## Formation energy, lattice parameter c and volume per atom of crystals of space group Pc that contain nitrogen

The table below contains 8 crystals of space group Pc that contain nitrogen. For each of them it gives the formation energy, lattice parameter c and volume per atom, which were calculated with PET-OMAD-S using UPET 0.3.1.

| crystal | formation energy (eV/atom) | c (Å) | volume per atom (Å³) |
|---|---|---|---|
| MgZnSi2N4 | -1.1236 | 8.0908 | 10.464 |
| TaNbN2 | -1.2942 | 5.5321 | 10.671 |
| Zn2SiGeN4 | -0.6290 | 5.3357 | 10.783 |
| Zn2SiSnN4 | -0.4563 | 5.4992 | 11.779 |
| Mg2SiSnN4 | -0.8701 | 8.4651 | 12.248 |
| Mg2GeSnN4 | -0.5672 | 5.6881 | 12.859 |
| Os2P2NCl | 0.0302 | 5.6056 | 13.740 |
| Ta2PN2Cl | -0.8572 | 5.4970 | 13.954 |

The lattice parameter c ranges from 5.3357 Å for Zn2SiGeN4 to 8.4651 Å for Mg2SiSnN4. In this table, the formation energy and the lattice parameter c show no clear relation to each other. With a formation energy of -0.8701 eV/atom for Mg2SiSnN4 and -0.8572 eV/atom for Ta2PN2Cl, the two are close in this respect. Their lattice parameter c, however, differs clearly, at 8.4651 Å against 5.4970 Å. The mean lattice parameter c is 7.4147 Å for the 3 crystals that contain magnesium and 5.4939 Å for all the others.